Calculated electron affinity, ionisation energy and minimum direct gap for sheets that contain germanium

This page collects 13 sheets that contain germanium together with their electron affinity, ionisation energy and minimum direct gap, which we calculated with PBE using GPAW 26.7.0. These calculations start from structures that had already been relaxed with rev-vdW-DF2.

```
crystal                              form  electron affinity (eV)  ionisation energy (eV)  minimum direct gap (eV)
GePbS3                       single layer                    3.43                    5.66                      2.2
GeSnSb4Te8                   single layer                    3.91                    4.52                      0.8
GeBi2Te4    parallel, Te over a deeper Te                    3.94                    4.63                      0.7
Ge2NCl                       single layer                    4.30                    5.29                      1.2
Sc2Ge2S5                         2 layers                    5.05                    6.05                      1.0
GeI2                             4 layers                    3.78                    5.78                      2.1
Ge2Sb2S5                         2 layers                    4.91                    5.37                      0.5
Ge2PBr                       single layer                    4.27                    5.47                      1.2
GeC                 turned 180°, C over C                    2.93                    4.66                      1.9
GeS                              3 layers                    3.51                    4.91                      1.4
GeSnS2                       single layer                    3.83                    4.80                      1.4
Ge2SeS                       single layer                    3.32                    4.60                      1.4
TiGeO3                       single layer                    3.83                    5.59                      2.0
```

Crystals with a larger electron affinity mostly have a smaller minimum direct gap, although the trend is not strict. The tendency does not hold for GeI2 and Ge2SeS. Although the electron affinity of GeI2 is larger (3.78 eV against 3.32 eV), its minimum direct gap is larger than that of Ge2SeS (2.1 eV against 1.4 eV). Of all the crystals in the table, GePbS3 has the largest minimum direct gap at 2.2 eV, while Ge2Sb2S5 has the smallest at 0.5 eV. GeI2 and GeSnS2 have nearly the same electron affinity, 3.78 eV and 3.83 eV, yet their minimum direct gap differs clearly, at 2.1 eV and 1.4 eV.